Calculations with PBE in GPAW provide the density, mean nearest-neighbour distance and formation energy of 14 crystals of four elements, which are given in the table below. Calculations such as these say nothing about whether each crystal can be made, and some of the crystals exist only on paper.

```json
[
  {"crystal": "Li2CdSiGe2 (R3m)", "density (g/cm³)": 4.293, "mean nearest-neighbour distance (Å)": 2.5731, "formation energy (eV/atom)": -0.10},
  {"crystal": "TaWMoAs3 (P3m1)", "density (g/cm³)": 11.283, "mean nearest-neighbour distance (Å)": 2.5779, "formation energy (eV/atom)": -0.20},
  {"crystal": "YMn6Ge4Sn2 (P-6m2)", "density (g/cm³)": 7.694, "mean nearest-neighbour distance (Å)": 2.6528, "formation energy (eV/atom)": -0.20},
  {"crystal": "AlGaSbAs (Pmm2)", "density (g/cm³)": 4.546, "mean nearest-neighbour distance (Å)": 2.5593, "formation energy (eV/atom)": -0.26},
  {"crystal": "CoNiAsP (P3m1)", "density (g/cm³)": 7.000, "mean nearest-neighbour distance (Å)": 2.3498, "formation energy (eV/atom)": -0.34},
  {"crystal": "TiAl8CuRh2 (Cmmm)", "density (g/cm³)": 4.143, "mean nearest-neighbour distance (Å)": 2.5887, "formation energy (eV/atom)": -0.35},
  {"crystal": "Ni3PdSi2Ge2 (Pm)", "density (g/cm³)": 7.316, "mean nearest-neighbour distance (Å)": 2.3491, "formation energy (eV/atom)": -0.39},
  {"crystal": "HfTa4WC6 (P3m1)", "density (g/cm³)": 14.183, "mean nearest-neighbour distance (Å)": 2.2320, "formation energy (eV/atom)": -0.58},
  {"crystal": "Ti2CrMo5N8 (P3m1)", "density (g/cm³)": 7.864, "mean nearest-neighbour distance (Å)": 2.1300, "formation energy (eV/atom)": -0.65},
  {"crystal": "TiAlCoIr (Pmmm)", "density (g/cm³)": 9.954, "mean nearest-neighbour distance (Å)": 2.6084, "formation energy (eV/atom)": -0.70},
  {"crystal": "Zr4PdPt3Si4 (Pm)", "density (g/cm³)": 9.768, "mean nearest-neighbour distance (Å)": 2.5881, "formation energy (eV/atom)": -1.13},
  {"crystal": "Ca2ZnCdS4 (P4/mmm)", "density (g/cm³)": 3.766, "mean nearest-neighbour distance (Å)": 2.7704, "formation energy (eV/atom)": -1.26},
  {"crystal": "K4BiAsO5 (Amm2)", "density (g/cm³)": 3.468, "mean nearest-neighbour distance (Å)": 2.2376, "formation energy (eV/atom)": -1.34},
  {"crystal": "Sr2HfPbO6 (P4/mmm)", "density (g/cm³)": 7.316, "mean nearest-neighbour distance (Å)": 2.2609, "formation energy (eV/atom)": -2.44}
]
```

In this table, the mean nearest-neighbour distance and the formation energy show no clear relation. Of the crystals listed, Ca2ZnCdS4 has the largest mean nearest-neighbour distance, 2.7704 Å, and Ti2CrMo5N8 the smallest, 2.1300 Å.